Progress table: lattice parameter a and density of crystals of the Cu3Au type

So far I have finished 11 crystals of the Cu3Au type. The table shows their lattice parameter a and density, all calculated with PBE in VASP.

| crystal | a (Å) | density (g/cm³) |
|---|---|---|
| YbAl3 | 4.2292 | 5.58 |
| Ta3Ga | 4.1242 | 14.50 |
| ZrSb3 | 4.6658 | 7.46 |
| Ta3S | 4.0898 | 13.96 |
| BeSn3 | 4.5464 | 6.45 |
| Si3Te | 4.2354 | 4.63 |
| Rb3Al | 6.0918 | 2.08 |
| FeMo3 | 3.8960 | 9.65 |
| Zr3Cl | 4.4068 | 5.94 |
| Cs3Al | 6.4206 | 2.67 |
| K3Al | 5.7491 | 1.25 |

Among these results, FeMo3 has the smallest lattice parameter a (3.8960 Å) and Cs3Al the largest lattice parameter a (6.4206 Å). As far as I can see, the density tends to run against the lattice parameter a: where the lattice parameter a is larger, the density is usually lower. The trend does not hold for ZrSb3 and YbAl3. Although the lattice parameter a of ZrSb3 is larger (4.6658 Å compared with 4.2292 Å), its density of 7.46 g/cm³ is higher than the 5.58 g/cm³ of YbAl3. Among the crystals that contain aluminium, 4 in all, the lattice parameter a averages 5.6227 Å, against 4.2806 Å for the others.